## Band gaps for a set of crystals that contain bromine

For 12 crystals that contain bromine, the table gives band gaps as calculated with G0W0@PBE in VASP. Before these calculations, all structures had been relaxed with LDA. The mean atomic mass needs no calculation beyond the formula.

```
crystal	structure	band gap (eV)	mean atomic mass (u)
CsPbIBr2	P4/mmm	1.952	125.4
Cs4BrCl3	Pmmm	7.204	89.7
Rb2TeBr6	Fm-3m	2.728	86.4
K2PtBr6	Fm-3m	2.564	83.6
RbBr	CsCl type	6.888	82.7
CsBr2F	P4/mmm	4.191	77.9
Cs2Ge2Br3Cl3	Cm	0.803	75.7
Rb2TeBr3Cl3	Fmm2	3.073	71.6
NaYAsBr	R3m	2.892	66.7
TiBr2O	P4/mmm	2.037	55.9
K2BrCl	R-3m	7.533	48.4
NaBrF	I4/mmm	3.419	40.6
```

Of all entries, K2BrCl has the largest band gap (7.533 eV) and Cs2Ge2Br3Cl3 the smallest (0.803 eV). Here the mean atomic mass says little about the band gap. Similar mean atomic mass does not mean similar band gap: K2PtBr6 and RbBr have 83.6 u and 82.7 u, but 2.564 eV and 6.888 eV.

These results say nothing about whether every crystal listed can be made. Some of them exist only on paper.